Band gaps of crystals of space group Cc

For 13 crystals of space group Cc we calculated the band gaps with SCAN in VASP, and the results are gathered in the table below. These calculations start from structures that had already been relaxed with PBEsol. The mean atomic mass is not a result of the calculations but follows directly from the chemical formula.

| crystal | mean atomic mass (u) | band gap (eV) |
|---|---|---|
| TaNbSb2 | 129.34 | 0.00 |
| AlGa3Sb4 | 90.40 | 0.29 |
| Al2GaSb3 | 81.49 | 1.09 |
| HfGe2N4 | 54.25 | 1.82 |
| Ge2SnN4 | 45.71 | 1.22 |
| Si2PbN4 | 45.63 | 1.16 |
| HfSi2N4 | 41.53 | 2.25 |
| Al2AsP | 39.96 | 1.76 |
| Zn3AlGaN4 | 38.76 | 1.10 |
| Zn3GaBN4 | 36.97 | 0.89 |
| Ge2SiN4 | 32.77 | 3.08 |
| SiGeN2O | 28.95 | 4.31 |
| Si2GeN4 | 26.40 | 3.72 |

As a rule of thumb for this table, a larger band gap goes along with a lower mean atomic mass, though not in every case. HfGe2N4 and Zn3GaBN4 break the pattern: HfGe2N4 has the larger band gap of the two (1.82 eV versus 0.89 eV), and still its mean atomic mass (54.25 u) is higher than that of Zn3GaBN4 (36.97 u).